### Crystals that contain cadmium, calculated band gaps

Calculated values (HSE06, VASP 6.6.1) of the band gaps for 15 crystals that contain cadmium follow. Structures had been relaxed with PBEsol before these calculations. The formula alone determines the mean atomic mass given in the table.

```
crystal              band gap (eV)  mean atomic mass (u)
CdTiO3 (R-3)                  4.68                    42
ZnCdW2O8 (P2)                 4.35                    56
HfCd2SnO6 (Cm)                3.09                    62
Zn2CdBr4F2 (I4/mmm)           2.93                    67
TaCd2N3 (C2/m)                2.19                    75
ZnCd5SeS5 (P2)                2.18                    72
ZnCd3Se4 (P3m1)               1.71                    90
MgCd3O4 (P3m1)                1.47                    53
Cd4TeSe3 (Pmm2)               1.38                   102
Cd3HgSe2S2 (P3m1)             1.23                    95
TiCdAsP (R3m)                 1.12                    67
CdCu2GeTe4 (Fmm2)             0.63                   103
HgCdSe2 (P6_3mc)              0.60                   118
MnCd2 (P4/mmm)                0.00                    93
Cd2TeSe (R-3m)                0.00                   108
```

Averaged over the 4 crystals that contain oxygen, the band gap is 3.40 eV. For the remaining crystals it is 1.27 eV. Where the mean atomic mass is higher, the band gap is mostly smaller. Compare Zn2CdBr4F2 with MgCd3O4: mean atomic mass 67 u against 53 u, band gap 2.93 eV against 1.47 eV. The mean atomic mass of Zn2CdBr4F2 is higher, yet its band gap is larger. ZnCd3Se4 has a higher mean atomic mass than TiCdAsP (90 u against 67 u), yet a larger band gap (1.71 eV against 1.12 eV). This pair is a further exception.